**Calculated defect formation energy and maximum gap near the Fermi level of silicon vacancies**

We calculated the defect formation energy and maximum gap near the Fermi level for 14 silicon vacancies using PBE in GPAW 26.7.0, and the results are gathered in the table.

| crystal | crystal structure | defect | defect formation energy (eV) | max. gap near the Fermi level (eV) |
|---|---|---|---|---|
| Si5Ge | P3m1 | Si vacancy (site 9 of 10), cell of 47 atoms | 2.8 | 0.4 |
| Si3Ge | R3m | Si vacancy (next to 3 Ge and 1 Si), cell of 27 atoms | 2.8 | 0.4 |
| Si2Ge | Pm | Si vacancy (site 6 of 8), cell of 23 atoms | 2.5 | 0.4 |
| TiSi5C6 | P3m1 | Si vacancy (site 1 of 5), cell of 47 atoms | 6.7 | 0.7 |
| Si5SnC6 | P3m1 | Si vacancy (site 3 of 5), cell of 35 atoms | 7.2 | 0.8 |
| TiSiC2 | P3m1 | Si vacancy, cell of 35 atoms | 7.0 | 0.8 |
| SiSnC2 | P3m1 | Si vacancy (site 1 of 2), cell of 31 atoms | 6.4 | 0.8 |
| SiC | R3m | Si vacancy (site 4 of 5), cell of 39 atoms | 6.3 | 0.9 |
| Ge2SiN4 | I-42d | Si vacancy, cell of 27 atoms | 10.0 | 1.4 |
| Si3Ge3N8 | Imm2 | Si vacancy (6-fold site), cell of 27 atoms | 8.2 | 1.7 |
| Si2GeN4 | P2_1/m | Si vacancy (site 2 of 2), cell of 27 atoms | 11.2 | 2.6 |
| SiGeO4 | P2/c | Si vacancy, cell of 23 atoms | 13.3 | 2.8 |
| ZrHfSi2O8 | I-4m2 | Si vacancy (site 2 of 2), cell of 35 atoms | 14.6 | 3.7 |
| SiO2 | I-42d | Si vacancy, +1% biaxial strain in the (001) plane, cell of 23 atoms | 7.6 | 4.4 |

At 14.6 eV, the Si vacancy in ZrHfSi2O8 tops the table in defect formation energy, while the Si vacancy in Si2Ge sits at the bottom with 2.5 eV. The maximum gap near the Fermi level mostly follows the defect formation energy. Crystals whose defect formation energy is higher generally show a larger maximum gap near the Fermi level. The trend does not hold for the Si vacancy in Si2GeN4 compared with the Si vacancy in SiO2. Although the Si vacancy in Si2GeN4 has the higher defect formation energy, 11.2 eV against 7.6 eV, its maximum gap near the Fermi level of 2.6 eV is smaller than the 4.4 eV of the Si vacancy in SiO2. Averaged over the 3 crystals that contain oxygen, the defect formation energy is 11.8 eV, compared with 6.5 eV for the rest.